For each of 10 crystals that contain selenium, the table gives the band gap and net spin moment per atom as calculated with PBE in VASP 6.6.1.

| crystal | band gap (eV) | net moment per atom (μB) |
|---|---|---|
| MnCuSe2 (R-3m) | 0.000 | 1.00 |
| MnHg5Te4Se2 (Cm) | 0.000 | 0.41 |
| Fe3Se2S (P3m1) | 0.000 | 1.06 |
| Cr2CdSe4 (spinel) | 0.380 | 0.86 |
| MnCuSe2 (P3m1) | 0.000 | 1.05 |
| Mn2SeS (R-3m) | 0.564 | 0.00 |
| CrAgSeS (R3m) | 0.533 | 0.75 |
| BaVSe3 (P6_3/mmc) | 0.000 | 0.18 |
| Mn2SeS (C2/m) | 0.600 | 0.00 |
| MnSe (I-4m2) | 1.294 | 0.00 |

Crystals with a larger net spin moment per atom tend to have a smaller band gap. Counter to this, Cr2CdSe4 combines a larger net spin moment per atom than BaVSe3 (0.86 μB against 0.18 μB) with a larger band gap (0.380 eV against 0.000 eV).